## Calculated formation energy and lattice parameter a for crystals of space group P6_3mc that contain tellurium

Here are formation energy and lattice parameter a for 6 crystals of space group P6_3mc that contain tellurium. None of these are measured. They were calculated with MACE-MPA-0 in MACE 0.3.16. Unlike the other columns, the mean atomic mass is not computed. The formula gives it.

```
crystal,formation energy (eV/atom),a (Å),mean atomic mass (u)
HgCdTe2,-0.341,4.709,142.1
MgHgTe2,-0.538,4.683,120.0
ZnCd2Te3,-0.478,4.587,112.2
HgZnTe2,-0.324,4.544,130.3
Mg3Te2Se,-1.004,4.496,67.8
MgZn2Te3,-0.621,4.461,89.6
```

- Lattice parameter a and mean atomic mass tend to go together. Where the lattice parameter a is larger, the mean atomic mass is usually higher too.
- MgHgTe2 and HgZnTe2 are one exception. The lattice parameter a of MgHgTe2 is larger (4.683 Å against 4.544 Å). But its mean atomic mass is lower (120.0 u against 130.3 u).
- The lattice parameter a ranges from 4.461 Å for MgZn2Te3 to 4.709 Å for HgCdTe2.